Table of mean nearest-neighbour distance and density for crystals of space group Pmmm

For 17 crystals of space group Pmmm, the table gives mean nearest-neighbour distance and density as calculated with SevenNet-0 in SevenNet 0.13.0. The formula alone fixes the mean atomic mass, so it is not a result of the calculations.

```
crystal      mean atomic mass (u)  mean nearest-neighbour distance (Å)  density (g/cm³)
InSnBrO3                    60.24                                 2.17            6.038
Sn4TeSe2S                   99.06                                 2.99            5.821
HfNb3O8                     48.77                                 2.06            6.510
CaZn2SbN                    61.32                                 2.36            5.503
TiV3O8                      27.39                                 1.95            4.365
MnFe2Co                     56.39                                 2.45            8.154
Fe2CoNi3Pt2                 92.11                                 2.58           12.282
Zn2PdPt                    108.06                                 2.68           12.271
Hf2TiNbO8                   52.15                                 2.05            7.148
YHfC4                       52.57                                 1.91            8.437
HfPb3F10                    70.72                                 2.34            8.178
Ti2BrNF2                    37.94                                 2.12            4.337
HfTi3O8                     37.51                                 1.98            5.548
CoNiPt2                    126.95                                 2.65           15.655
Hf3GeO8                     61.34                                 2.03            8.470
MgScB4                      18.75                                 2.02            3.155
NbVIr2O8                    54.69                                 2.00            8.062
```

Mean atomic mass and mean nearest-neighbour distance tend to rise together, with a higher mean atomic mass mostly paired with a larger mean nearest-neighbour distance. Against this tendency, YHfC4 has a higher mean atomic mass than MgScB4 (52.57 u against 18.75 u) and yet a smaller mean nearest-neighbour distance (1.91 Å against 2.02 Å). One more counterexample is given by NbVIr2O8 and Ti2BrNF2. The mean atomic mass of NbVIr2O8, 54.69 u, is higher than the 37.94 u of Ti2BrNF2, yet the mean nearest-neighbour distance of NbVIr2O8, 2.00 Å, is smaller than the 2.12 Å of Ti2BrNF2. Of all entries, Sn4TeSe2S has the largest mean nearest-neighbour distance (2.99 Å) and YHfC4 the smallest (1.91 Å).